What the table holds is the distance to the site's neighbours and change in volume per atom of 16 point defects in crystals that contain phosphorus, and every value comes from a PBEsol calculation run in VASP.

| crystal | crystal structure | defect | mean distance to neighbours (Å) | change in volume (%) |
|---|---|---|---|---|
| VPO5 | C2/m | Si-doped, cell of 28 atoms | 1.640 | 2.15 |
| B3PN2 | P3m1 | 12.5% O | 1.950 | 2.73 |
| BaPCl | Cc | 12.5% S, −3% biaxial strain in the (001) plane | 2.090 | -0.10 |
| Na2CuP | Cmcm | Se-doped, cell of 32 atoms | 2.341 | 0.40 |
| GaTlAsP | Pmm2 | 12.5% Si | 2.352 | 0.24 |
| AlP | zinc blende | V-doped, cell of 54 atoms | 2.354 | 0.00 |
| Au2P3 | C2/m | Se-doped, cell of 30 atoms | 2.390 | 1.44 |
| Ga3As2P | P6_3mc | Zn-doped, cell of 36 atoms | 2.410 | -0.36 |
| Al2InP3 | Cm | Hf-doped, cell of 36 atoms | 2.499 | -0.11 |
| GaIn2P3 | I-4m2 | Mg-doped, −1% biaxial strain in the (001) plane, cell of 30 atoms | 2.512 | 0.53 |
| GaAlP2 | P3m1 | 4.17% Se | 2.514 | 0.80 |
| NbP | Fdd2 | 10% S, +0.75% biaxial strain in the (110) plane | 2.526 | -0.15 |
| Nb2AsP | Cm | Ti-doped, cell of 24 atoms | 2.541 | -0.28 |
| Al2AsP | R3m | 25% Sn | 2.571 | 3.34 |
| Al4SbP3 | Cm | Pb-doped, cell of 32 atoms | 2.724 | 2.19 |
| Nb3AsP2 | Imm2 | 16.7% Pb | 2.725 | 1.53 |

If we look down the distance to the site's neighbours column, Nb3AsP2 with 16.7% Pb has the largest distance to the site's neighbours, 2.725 Å, while Si-doped VPO5 has the smallest distance to the site's neighbours, 1.640 Å. There is no obvious connection in this table between the distance to the site's neighbours of a crystal and its change in volume per atom. Here's one grouping: 3 crystals that contain niobium, with a mean distance to the site's neighbours of 2.597 Å, and the others, with a mean of 2.334 Å. Look at Ti-doped Nb2AsP and Al2AsP with 25% Sn. Their distance to the site's neighbours is nearly the same (2.541 Å, 2.571 Å), but the change in volume per atom is not: -0.28 % for Ti-doped Nb2AsP, 3.34 % for Al2AsP with 25% Sn.